## Table of crystals that contain arsenic with their effective hole mass and band gap

Here are 15 crystals that contain arsenic with their effective hole mass and band gap. The values come from SCAN calculations run in GPAW. The structures themselves come from an earlier relaxation with r2SCAN, not with the method used here. The mean atomic mass is taken from the formula, not from any of the calculations.

```
crystal       structure  mean atomic mass (u)  hole mass (mₑ)  band gap (eV)
In5AsP4              Cm                    77            0.13            0.7
Ga2InAs2P          Imm2                    73            0.13            0.8
GaBSbAs             R3m                    69            0.15            0.9
B3Sb2As            Imm2                    58            0.21            0.9
B3AsP2             Imm2                    28            0.27            1.4
Al2InAsP2          Imm2                    51            0.28            1.6
Al8As5P3           Amm2                    43            0.33            1.7
AlGa2As2P          Imm2                    58            0.20            1.7
Al5In3As4P4          P1                    56            0.27            1.7
Al4GaInAs2P4         C2                    47            0.29            1.7
Ga5AsP4              Cm                    55            0.20            1.7
Al2GaAsP2          Imm2                    43            0.29            1.8
Ga6AsP5            C222                    54            0.21            1.8
Al6AsP5            C222                    33            0.34            1.8
Al5AsP4              Cm                    33            0.38            1.8
```

The effective hole mass and the mean atomic mass tend to move in opposite directions here. Where the effective hole mass is larger, the mean atomic mass is usually lower. It doesn't hold for Al8As5P3 and B3AsP2. With 0.33 mₑ against 0.27 mₑ, Al8As5P3 has the larger effective hole mass of the two, yet its mean atomic mass (43 u) is higher than that of B3AsP2 (28 u). A further case is B3Sb2As versus Ga5AsP4: with 0.21 mₑ against 0.20 mₑ, B3Sb2As has a larger effective hole mass, but with 58 u against 55 u, its mean atomic mass is higher. Taking the 8 crystals that contain aluminium as one group, their mean effective hole mass is 0.30 mₑ, while the other crystals average 0.19 mₑ.